## Sheets that contain tellurium: mean nearest-neighbour distance and energy above the bulk

I calculated the mean nearest-neighbour distance and energy above the bulk for 9 sheets that contain tellurium with optB88-vdW, using CP2K 2026.2, and list the results below.

```
crystal             form  mean nearest-neighbour distance (Å)  energy above the bulk (J/m²)
WTeS            4 layers                                2.553                          0.63
ZrNbTe2S2   single layer                                2.633                          0.44
GeBiSbTe4       2 layers                                3.050                          0.43
BiSbTeSe2       3 layers                                2.968                          0.41
WTe2        single layer                                2.766                          0.39
TaPtTe2Se2  single layer                                2.618                          0.39
MoTe2           2 layers                                2.774                          0.37
ZrHfTe2Se2  single layer                                2.762                          0.36
GaTe            2 layers                                2.607                          0.30
```

I find the largest value of energy above the bulk for WTeS, 0.63 J/m², and the smallest for GaTe, 0.30 J/m². I see no clear relation between energy above the bulk and mean nearest-neighbour distance in this table.